For 14 crystals of space group P-6m2 I calculated the density and volume per atom with r2SCAN, using VASP, and collected the results below.

| crystal | density (g/cm³) | volume per atom (Å³) |
|---|---|---|
| CaZnGeSb2 | 4.8 | 29.03 |
| In2AuSn | 9.1 | 24.76 |
| Zr2Ti3Nb | 6.1 | 19.12 |
| Cd3Ge3B2C2 | 6.4 | 15.62 |
| HfNbAlC | 8.3 | 15.49 |
| Al2Ru3 | 7.7 | 15.42 |
| Zr2SO | 6.4 | 15.00 |
| TiTaCu2 | 10.0 | 14.84 |
| TiNbIr6 | 18.3 | 14.64 |
| Ta3NbC4 | 10.8 | 13.12 |
| NbCu6Mo | 9.1 | 12.97 |
| TaVCo6 | 10.9 | 11.13 |
| HfTa5N6 | 15.0 | 10.77 |
| TaV2N3 | 9.6 | 9.37 |

There is a rough inverse trend. A higher density usually comes with a smaller volume per atom. TiNbIr6 and TaV2N3 go against this. TiNbIr6 has the higher density of the two (18.3 g/cm³ against 9.6 g/cm³), yet its volume per atom is larger: 14.64 Å³ against 9.37 Å³. TiNbIr6 comes out denser than TaV2N3 despite its larger volume per atom. This follows from the mean atomic mass: 162 u for TiNbIr6, 54 u for TaV2N3. With density equal to mass over volume per atom, the heavier atoms win. The same thing happens with In2AuSn and Zr2SO. With 9.1 g/cm³, In2AuSn has the higher density (against 6.4 g/cm³ for Zr2SO), but its volume per atom is larger: 24.76 Å³ against 15.00 Å³. In2AuSn has the larger volume per atom, yet it is the denser of the two. The reason is its heavier atoms: a mean atomic mass of 136 u against 58 u for Zr2SO. Density is mean atomic mass over volume per atom, so the heavier atoms more than make up for the extra room. CaZnGeSb2 has the largest volume per atom in the table at 29.03 Å³, and TaV2N3 the smallest at 9.37 Å³. For the 5 crystals that contain tantalum, the volume per atom averages 11.85 Å³. The others average 18.01 Å³.

These results don't show whether each crystal can be made. Some have only been described on paper.